Using PBEsol in Quantum ESPRESSO, we calculated the density and mean nearest-neighbour distance of 13 crystals that contain titanium, and the results are listed below. The column for mean atomic mass is taken from the formula of each crystal, not from the calculations.

```
crystal,structure,density (g/cm³),mean nearest-neighbour distance (Å),mean atomic mass (u)
KScTi2O6,Amm2,3.93,1.96,27.6
HfTi2B6,R-3m,7.04,1.97,37.7
HfTiO4,Pmma,6.37,1.98,48.4
TiCrN2,P2/m,5.98,2.03,32.0
HfTiC2,P6_3mc,8.22,2.05,62.6
Ba2ZrTiO6,P4mm,6.16,2.14,51.0
Hf2TiN2,P2/m,11.27,2.16,86.6
HfTiCN,Pm,9.70,2.17,63.1
TiSnPb2S6,Amm2,4.72,2.41,77.3
TiCoPtRu,Pmmm,12.74,2.61,100.7
TiNbRh4,F-43m,10.13,2.66,92.1
TiAlW2,P4/mmm,11.90,2.66,110.6
Hf3TiZnAu,Cm,12.62,2.82,140.9
```

There is a general tendency for the mean nearest-neighbour distance to be larger in crystals whose mean atomic mass is higher. Exceptions exist. Take HfTi2B6: its mean atomic mass, 37.7 u, is higher than that of TiCrN2, 32.0 u. Yet its mean nearest-neighbour distance, 1.97 Å, is smaller than that of TiCrN2, 2.03 Å.